## Crystals of space group C2: band gaps

For 13 crystals of space group C2, I give the band gaps below. These are calculated values, obtained with rSCAN as implemented in VASP 6.6.1. The geometries come from an earlier relaxation with PBEsol. The mean atomic mass is not a calculated result. It follows directly from the formula.

| crystal | band gap (eV) | mean atomic mass (u) |
|---|---|---|
| SiO2 | 6.4 | 20 |
| SiGeO4 | 4.8 | 27 |
| Si4GeSnO12 | 4.4 | 28 |
| LaYNb2O8 | 4.0 | 45 |
| Nb2VCN2 | 0.0 | 46 |
| YSc2In3N6 | 2.1 | 51 |
| AgAsO2 | 2.6 | 54 |
| NiCu | 0.0 | 61 |
| TaNb2CN2 | 0.0 | 68 |
| Nb2WCN2 | 0.0 | 68 |
| Ga2In4Sb3P3 | 0.5 | 88 |
| In5Sb2As3 | 0.0 | 104 |
| LuSbP | 0.0 | 109 |

Where the mean atomic mass is higher, the band gap is usually smaller. Compare Ga2In4Sb3P3 with Nb2VCN2: Ga2In4Sb3P3 has the higher mean atomic mass (88 u versus 46 u), but a band gap (0.5 eV) that is larger than that of Nb2VCN2 (0.0 eV). The 3 crystals that contain silicon have a mean band gap of 5.2 eV. The others average 0.9 eV.